### Computed Young's modulus, minimum optical phonon frequency and mean nearest-neighbour distance for selected crystals of four elements

The values in the table were not taken from experiment but calculated with SevenNet-0 in SevenNet 0.13.0: they gave the Young's modulus, minimum optical phonon frequency and mean nearest-neighbour distance of 17 crystals of four elements.

```
crystal     structure  Young's modulus (GPa)  min. optical phonon at Γ (cm⁻¹)  mean nearest-neighbour distance (Å)
Hf2TiVO8           Cm                 129.55                            -81.5                                 1.91
Co2NiRuSi8       C2/m                  41.98                            -38.2                                 2.32
SnPb2SeS2          Cm                  33.16                             22.7                                 2.91
Al2GaBSb4        P3m1                  38.98                             27.3                                 2.54
La2GaPd2As       Imm2                  45.69                             33.2                                 2.74
ZrHf4W3C8          Cm                 262.86                             35.7                                 2.24
Cu5HgSbO6       P-31c                  57.58                             38.1                                 1.98
Ni2AuPtSi4         Pm                  65.65                             44.0                                 2.39
Mg4Te2SeS        C2/m                  65.84                             55.9                                 2.78
PdRuSiGe       Pmn2_1                 104.61                             60.1                                 2.44
Ca2LuRuO6        C2/m                 151.85                             63.1                                 2.07
Na4CuAuP2        C2/m                  38.65                             67.7                                 2.64
Li2VInO4         P2/m                  96.60                             69.0                                 2.14
MnAlFeSb         P2_1                  99.16                             79.2                                 2.50
Cd2GeSnO6          R3                 110.28                             95.8                                 2.02
Sc2GaInO6          R3                 176.46                            153.7                                 2.04
Mg2SiGeN4          Pc                 212.03                            164.7                                 1.87
```

When the crystals were compared by Young's modulus and by mean nearest-neighbour distance, a higher Young's modulus was mostly matched by a smaller mean nearest-neighbour distance. For ZrHf4W3C8 compared with Cu5HgSbO6, the tendency was reversed. The Young's modulus was 262.86 GPa against 57.58 GPa, while the mean nearest-neighbour distance was 2.24 Å against 1.98 Å, so ZrHf4W3C8 had the higher Young's modulus and still the larger mean nearest-neighbour distance.

A negative number in the phonon table did not mean a frequency below zero. It stood for an imaginary frequency, which told us that this form of the structure was not stable.